Crystals that contain phosphorus: Young's modulus, Poisson's ratio and phonon-limited hole mobility at 300 K

For 6 crystals that contain phosphorus I computed the Young's modulus, Poisson's ratio and phonon-limited hole mobility at 300 K with PBEsol in Quantum ESPRESSO, and the results are collected in the table below. For the mobility, the bands were fitted to HSE06 in VASP, and the electron–phonon couplings come from a GGA in Quantum ESPRESSO.

| crystal | Young's modulus (GPa) | Poisson's ratio | hole mobility at 300 K (cm²/(V s)) |
|---|---|---|---|
| InP (zinc blende) | 83.38 | 0.293 | 168 |
| AlInP2 (P-4m2) | 98.06 | 0.287 | 183 |
| GaInP2 (P-4m2) | 103.17 | 0.277 | 246 |
| GaP (wurtzite) | 130.24 | 0.244 | 236 |
| GaBSbP (P3m1) | 158.75 | 0.212 | 1829 |
| B3P2N (Imm2) | 436.06 | 0.150 | 921 |

Sorting the crystals by Poisson's ratio gives exactly the reverse of the order by Young's modulus, without a single exception.